**Project table of crystals that contain lithium with elastic constant C44, elastic constant C12, Young's modulus and elastic constant C11**

What follows are 7 crystals that contain lithium with their elastic constant C44, elastic constant C12, Young's modulus and elastic constant C11. Every value comes from our own AM05 calculations in Quantum ESPRESSO 7.5.

```
crystal	C44 (GPa)	C12 (GPa)	Young's modulus (GPa)	C11 (GPa)
LiAg (CsCl type)	35.3	46	36.5	50
CaLiP (P-62m)	50.5	22	100.5	95
Li2AlPd (F-43m)	54.1	63	87.1	95
Li2AlPt (F-43m)	66.1	77	106.5	117
LiYRhSb (F-43m)	69.5	78	144.4	162
LiScRhSb (F-43m)	87.0	92	160.1	170
LiPt (CsCl type)	76.7	100	145.5	170
```

Where the elastic constant C44 is higher, the elastic constant C11 is usually higher too. No crystal in the table has an elastic constant C44 above that of LiScRhSb (87.0 GPa) or below that of LiAg (35.3 GPa).